This entry collects the minimum direct gap and mean nearest-neighbour distance of 7 crystals of space group Pm that contain arsenic. All values come from LDA calculations run in GPAW.

\begin{tabular}{lrr}
\hline
crystal & minimum direct gap (eV) & mean nearest-neighbour distance (Å) \\
\hline
Al3InAs4 & 1.20 & 2.4530 \\
Ga2Sb2As3P & 0.77 & 2.4437 \\
Al3InAs3P & 1.22 & 2.4237 \\
Al3GaAs3P & 1.25 & 2.3982 \\
Al2Ga2As3P & 1.30 & 2.3976 \\
Al2Ga2AsP3 & 1.31 & 2.3609 \\
Al2InBAs4 & 0.51 & 2.2786 \\
\hline
\end{tabular}

The minimum direct gap and the mean nearest-neighbour distance show no clear relation in this table. No crystal here exceeds Al3InAs4 in mean nearest-neighbour distance, and none falls below Al2InBAs4, whose value of 2.2786 Å compares with 2.4530 Å for Al3InAs4.